Listed below are 8 sheets that contain lead together with their band gap, electron affinity and ionisation energy. Each value comes from a calculation with r2SCAN+rVV10 in VASP. The crystal structures had been relaxed with rev-vdW-DF2 before these calculations were run.

| crystal | form | band gap (eV) | electron affinity (eV) | ionisation energy (eV) |
|---|---|---|---|---|
| PbBi2Se4 | 2 layers | 0.709 | 5.07 | 5.8 |
| PbSb2Te4 | single layer | 1.006 | 4.26 | 5.3 |
| PbBi2Te4 | parallel, Te over Te | 1.164 | 4.33 | 5.5 |
| SnPbO2 | 2 layers | 1.589 | 2.80 | 4.4 |
| Sn2PbO3 | 2 layers | 1.653 | 3.02 | 4.7 |
| PbO | 3 layers | 1.963 | 2.41 | 4.4 |
| PbBr2 | turned 180°, Br over a deeper Br | 3.097 | 4.20 | 7.3 |
| PbC2O4 | 2 layers | 3.225 | 2.73 | 6.0 |

The largest band gap in the table belongs to PbC2O4 (3.225 eV), and the smallest belongs to PbBi2Se4 (0.709 eV). In most cases, a larger band gap goes together with a smaller electron affinity. Compare PbBr2 and SnPbO2: the band gap is larger for PbBr2 (3.097 eV as opposed to 1.589 eV), yet the electron affinity of PbBr2 is larger, at 4.20 eV against 2.80 eV.